# Crystals of space group Pmm2 compared by Poisson's ratio, Young's modulus and maximum zone-centre phonon frequency without LO shift

Using VASP 6.6.1 at the PBEsol level, the Poisson's ratio, Young's modulus and maximum zone-centre phonon frequency without LO shift were obtained for 8 crystals of space group Pmm2. They are listed below.

| crystal | Poisson's ratio | Young's modulus (GPa) | max. phonon at Γ, no LO shift (cm⁻¹) |
|---|---|---|---|
| InCuSeS | 0.345 | 65 | 280.6 |
| AlCuSeS | 0.331 | 83 | 420.3 |
| GaCuSeS | 0.316 | 87 | 320.1 |
| Zn4Te3Se | 0.298 | 65 | 207.2 |
| ZrHfTi2N4 | 0.262 | 395 | 685.3 |
| YAgTeS | 0.254 | 74 | 324.9 |
| BaSn2PbO6 | 0.253 | 207 | 682.5 |
| TaNbN2 | 0.218 | 593 | 588.1 |

The highest Poisson's ratio belongs to InCuSeS (0.345) and the lowest to TaNbN2 (0.218). The Young's modulus tends to fall as the Poisson's ratio rises. AlCuSeS and Zn4Te3Se go against this: AlCuSeS has the higher Poisson's ratio (0.331 against 0.298), yet its Young's modulus is higher (83 GPa against 65 GPa). Likewise, GaCuSeS and YAgTeS do not follow the pattern. GaCuSeS has the higher Poisson's ratio, 0.316 against 0.254. Its Young's modulus, however, is higher than the one obtained for YAgTeS: 87 GPa compared with 74 GPa. The series AlCuSeS 0.331, GaCuSeS 0.316, InCuSeS 0.345 varies one element down a group, yet the Poisson's ratio shows no steady trend. Crystals that contain selenium (4 of them) have an average Poisson's ratio of 0.323, and the others one of 0.247.